### Comparison of crystals of space group Pm-3m that contain boron by linear thermal expansion coefficient at 300 K, entropy at 298 K, Grüneisen parameter and lattice parameter a

The table lists linear thermal expansion coefficient at 300 K, entropy at 298 K, Grüneisen parameter and lattice parameter a for 8 crystals of space group Pm-3m that contain boron, calculated with PET-OMAD-S in UPET 0.3.1.

```
crystal	linear thermal expansion at 300 K (×10⁻⁶/K)	entropy at 298 K (J/(K·mol of atoms))	Grüneisen parameter at 300 K	a (Å)
LuRh3B	7.8	33	1.688	4.124
Sc3InB	6.4	32	0.767	4.636
Sc3PbB	10.2	30	1.327	4.628
YRh3B	7.5	29	1.665	4.146
ScRh3B	8.6	28	1.958	4.068
MgNi3B	10.6	27	1.591	3.820
SrB6	5.5	11	0.995	4.174
BaB6	1.8	11	0.377	4.247
```

The largest lattice parameter a belongs to Sc3InB (4.636 Å), the smallest to MgNi3B (3.820 Å). A larger lattice parameter a mostly comes with a smaller Grüneisen parameter. Exceptions exist, among them LuRh3B and MgNi3B. The lattice parameter a of LuRh3B is larger (4.124 Å versus 3.820 Å), while its Grüneisen parameter is larger (1.688 versus 1.591). The lattice parameter a hardly separates YRh3B (4.146 Å) from SrB6 (4.174 Å), yet the Grüneisen parameter does: 1.665 for the first, 0.995 for the second.